FLEUR MaX-R8.1 calculations with LDA provided the minimum direct gaps of the 10 crystals that contain lead in the table. These calculations used structures relaxed in advance with rVV10. The mean atomic mass given in the table derives from the formula alone.

| crystal | structure | mean atomic mass (u) | minimum direct gap (eV) |
|---|---|---|---|
| PbCl2 | P6_3mc | 92.7 | 3.47 |
| PbBr2 | P6_3mc | 122.3 | 2.25 |
| PbI2 | P6_3mc | 153.7 | 1.98 |
| SnPb2I6 | P-3m1 | 143.8 | 1.78 |
| GePbO2 | P4/nmm | 78.0 | 1.58 |
| ZnPbS2 | P3m1 | 84.2 | 1.49 |
| SnPbO3 | P4mm | 74.8 | 1.49 |
| CdPbPF | P4/nmm | 92.4 | 0.92 |
| Pb4TeSeS2 | Pm | 137.4 | 0.43 |
| Pb2SO | P-4m2 | 115.6 | 0.39 |

The minimum direct gap is largest for PbCl2, at 3.47 eV, and smallest for Pb2SO, at 0.39 eV. No clear relation between the minimum direct gap and the mean atomic mass is apparent in the table. The minimum direct gap decreases at every step of the series PbCl2 3.47 eV, PbBr2 2.25 eV, PbI2 1.98 eV, where a single element moves down its group. Averaged over the 3 crystals that contain sulfur, the minimum direct gap is 0.77 eV. Over the other crystals it is 1.92 eV.